Computed density of states near the Fermi level and net spin moment per atom across films that contain aluminium

For 9 films that contain aluminium, the density of states near the Fermi level and net spin moment per atom were calculated with PBE using VASP 6.6.1, and the results are collected in the following table.

| crystal | crystal structure | film | DOS within 0.2 eV of the Fermi level (states/eV per atom) | net moment per atom (μB) |
|---|---|---|---|---|
| Mn4Al2BiSb(100) | – | 10 Å, Bi at the surface | 0.75 | 1.357 |
| Al2Fe5B3(001) | – | 7 Å, Al at the surface | 0.65 | 0.652 |
| TiAlCo2(110) | – | 8 Å, Al at the surface | 0.74 | 0.221 |
| Al2CoAg(110) | P4/mmm | 4.1 Å | 0.63 | 0.170 |
| Al4Co2Cu3(100) | – | 9 Å, Co at the surface | 0.68 | 0.130 |
| Ti2AlGa(110) | – | 8 Å, Ga at the surface | 0.97 | 0.115 |
| Al2CoNi(110) | P4/mmm | 10.2 Å | 0.54 | 0.063 |
| Al5CoNi4(110) | P4/m | 9.1 Å | 0.57 | 0.010 |
| Al3CoNiPt(110) | C2/m | 4.9 Å | 0.52 | 0.000 |

On the whole, a higher density of states near the Fermi level goes with a larger net spin moment per atom in this table. Compared with Al2Fe5B3(001), Ti2AlGa(110) has the higher density of states near the Fermi level (0.97 states/eV per atom against 0.65 states/eV per atom). Even so, its net spin moment per atom is smaller: 0.115 μB against 0.652 μB. Of all the entries, Mn4Al2BiSb(100) reaches the largest net spin moment per atom and Al3CoNiPt(110) the smallest net spin moment per atom, at 1.357 μB and 0.000 μB respectively.